Calculations with optB88-vdW in CP2K 2026.2 gave volume per atom and density for 11 crystals of four elements, as tabulated below. Unlike the other columns, mean atomic mass follows from the formula alone.

| crystal | volume per atom (Å³) | mean atomic mass (u) | density (g/cm³) |
|---|---|---|---|
| TiTaSn2O6 (Pmm2) | 13.12 | 56.22 | 7.12 |
| HfNbPb2O6 (P4/mmm) | 13.95 | 78.18 | 9.31 |
| NaLaZr2O6 (P4/mmm) | 14.05 | 44.03 | 5.21 |
| HfTiWSi6 (P2) | 14.79 | 64.30 | 7.22 |
| Sr2TaBiO6 (R-3) | 15.05 | 66.12 | 7.29 |
| AlBSbN (Cm) | 16.14 | 43.39 | 4.46 |
| MgGaAgPt (F-43m) | 16.85 | 99.24 | 9.78 |
| SiGe2Sn3C2 (Cmm2) | 20.98 | 69.19 | 5.48 |
| Al3AsSeS2 (Cm) | 21.67 | 42.71 | 3.27 |
| GaAuTeS (Fmmm) | 23.70 | 106.59 | 7.47 |
| LiIn2BiSe2 (I-4m2) | 31.08 | 100.58 | 5.37 |

Of all entries, MgGaAgPt shows the highest density and Al3AsSeS2 the lowest: 9.78 g/cm³ against 3.27 g/cm³. Crystals with a higher mean atomic mass mostly have a higher density as well. An exception: LiIn2BiSe2 has a mean atomic mass of 100.58 u against 66.12 u for Sr2TaBiO6, so the higher value, but a density of 5.37 g/cm³ against 7.29 g/cm³, which is lower. With a volume per atom of 31.08 Å³ against 15.05 Å³, the atoms of LiIn2BiSe2 take up more room than those of Sr2TaBiO6. This more than compensates for their higher mass and makes LiIn2BiSe2 the less dense crystal. SiGe2Sn3C2 and HfTiWSi6 also break the tendency. SiGe2Sn3C2 has the higher mean atomic mass of the two, 69.19 u against 64.30 u, but its density of 5.48 g/cm³ is lower than the 7.22 g/cm³ of HfTiWSi6. SiGe2Sn3C2 has the heavier atoms, yet it is less dense than HfTiWSi6. The reason is the volume per atom: 20.98 Å³ for SiGe2Sn3C2 against 14.79 Å³ for HfTiWSi6.